Calculated density and maximum atomic spin moment for crystals of space group I-42m that contain tellurium

We use VASP 6.6.1 to calculate, with PBEsol, the density and maximum atomic spin moment of 7 crystals of space group I-42m that contain tellurium. The table collects the results.

| crystal | density (g/cm³) | max. spin moment of an atom (μB) |
|---|---|---|
| Mn2GaAgTe4 | 5.549 | 4.166 |
| MnIn2SnTe4 | 6.515 | 4.039 |
| MnIn2PbTe4 | 7.316 | 4.015 |
| TiMnIn2Te4 | 6.082 | 3.958 |
| MnCu2GeTe4 | 5.936 | 3.867 |
| Tl2FeGeTe4 | 7.436 | 3.115 |
| ZrTl2NiTe4 | 7.692 | 0.610 |

- The density is highest for ZrTl2NiTe4 and lowest for Mn2GaAgTe4: 7.692 g/cm³ against 5.549 g/cm³.
- Where the maximum atomic spin moment is larger, the density tends to be lower.
- Compare MnIn2SnTe4 and MnCu2GeTe4. The maximum atomic spin moment of MnIn2SnTe4 is larger, 4.039 μB against 3.867 μB, but its density is higher: 6.515 g/cm³ against 5.936 g/cm³.